Elastic constant C12 and Debye temperature for crystals that contain oxygen: calculated values

The table below gives the elastic constant C12 and Debye temperature of 15 crystals that contain oxygen, as calculated with MACE-MPA-0 in MACE. The mean atomic mass is listed for reference. It follows from the formula and is not a result of the calculations.

| crystal | C12 (GPa) | mean atomic mass (u) | elastic Debye temperature (K) |
|---|---|---|---|
| LaMgNO (P4/mmm) | 56 | 48.3 | 444.1 |
| RbNiP3O9 (R3) | 33 | 27.2 | 420.1 |
| Sr2ZrNbO6 (P4/m) | 96 | 45.5 | 514.0 |
| BaYAu2O5 (P4/mmm) | 106 | 77.8 | 238.3 |
| LaAlO3 (R-3c) | 133 | 42.8 | 599.9 |
| K2Si2O5 (I4_1/a) | 38 | 23.8 | 435.3 |
| Lu2MgHfO6 (R3) | 125 | 64.9 | 419.8 |
| SrGe2PbO6 (Fm-3m) | 127 | 53.6 | 530.9 |
| MgHf2ZnO6 (R3) | 132 | 54.3 | 389.9 |
| Ba2NbBiO6 (Fm-3m) | 78 | 67.3 | 334.7 |
| PbBiO2 (P6_3/mmc) | 42 | 112.0 | 210.5 |
| LaTi2AgO6 (P4/mmm) | 110 | 43.9 | 536.7 |
| SrSc2SnO6 (R3) | 111 | 39.2 | 499.7 |
| AlGaBi2O6 (R3) | 111 | 61.1 | 349.7 |
| BaNbPO2 (P4/mmm) | 137 | 58.6 | 383.6 |

The elastic constant C12 is highest for BaNbPO2 (137 GPa) and lowest for RbNiP3O9 (33 GPa). Within this table, the Debye temperature gives no clear indication of the elastic constant C12. Although their Debye temperatures are nearly the same, 420.1 K for RbNiP3O9 and 419.8 K for Lu2MgHfO6, the two differ clearly in elastic constant C12: 33 GPa for RbNiP3O9, 125 GPa for Lu2MgHfO6.